Results for defect formation energy and maximum shift of a host atom of oxygen vacancies in crystals that contain oxygen

The table lists the defect formation energy and maximum shift of a host atom of 11 oxygen vacancies in crystals that contain oxygen, as calculated with MACE-MPA-0+D3(BJ) in MACE.

| crystal | crystal structure | defect | defect formation energy (eV) | max. shift of a host atom (Å) |
|---|---|---|---|---|
| Mg3ZnO4 | Pm-3m | O vacancy (next to 6 Mg), cell of 31 atoms | 7.810 | 0.01 |
| Mg4H2O5 | P-3m1 | O vacancy (site 3 of 3), cell of 43 atoms | 7.827 | 0.02 |
| Mg2SiO4 | Pbam | O vacancy (3-fold site), cell of 27 atoms | 7.609 | 0.06 |
| YNbO4 | P2/c | O vacancy (3-fold site), cell of 23 atoms | 5.582 | 0.15 |
| Ba2NbGaO6 | P4/mmm | O vacancy (next to 2 Ga), cell of 29 atoms | 3.926 | 0.25 |
| ZrTiPb2O6 | Pmm2 | O vacancy (next to 2 Zr), cell of 29 atoms | 5.256 | 0.32 |
| MgZnO2 | Pmc2_1 | O vacancy (site 2 of 2), cell of 31 atoms | 5.370 | 0.34 |
| In2O3 | R3m | O vacancy (site 3 of 3), cell of 34 atoms | 3.271 | 0.37 |
| Si5P6O25 | R-3 | O vacancy (site 3 of 5), cell of 35 atoms | 5.654 | 0.42 |
| AlGa3O6 | Cm | O vacancy (site 5 of 6), cell of 29 atoms | 4.871 | 0.43 |
| Mg6ZnCdO8 | P4/mmm | O vacancy (next to 2 Cd and 4 Mg), cell of 31 atoms | 4.529 | 0.67 |

For the O vacancy in Mg6ZnCdO8 a maximum shift of a host atom of 0.67 Å was obtained, the largest in the set, and for the O vacancy in Mg3ZnO4 one of 0.01 Å, the smallest. Where the maximum shift of a host atom is larger, the defect formation energy is mostly lower. This tendency is not followed by the O vacancy in Si5P6O25 and the O vacancy in Ba2NbGaO6. Although the O vacancy in Si5P6O25 has the larger maximum shift of a host atom (0.42 Å, compared with 0.25 Å for the O vacancy in Ba2NbGaO6), its defect formation energy of 5.654 eV is higher than the 3.926 eV of the O vacancy in Ba2NbGaO6. The O vacancy in AlGa3O6 and the O vacancy in In2O3 also depart from the tendency. Although a larger maximum shift of a host atom is obtained for the O vacancy in AlGa3O6 (0.43 Å, compared with 0.37 Å for the O vacancy in In2O3), its defect formation energy of 4.871 eV is higher than the 3.271 eV found for the O vacancy in In2O3.

Only neutral defects are treated, and the energies are stated for exchange of atoms with the pure elements.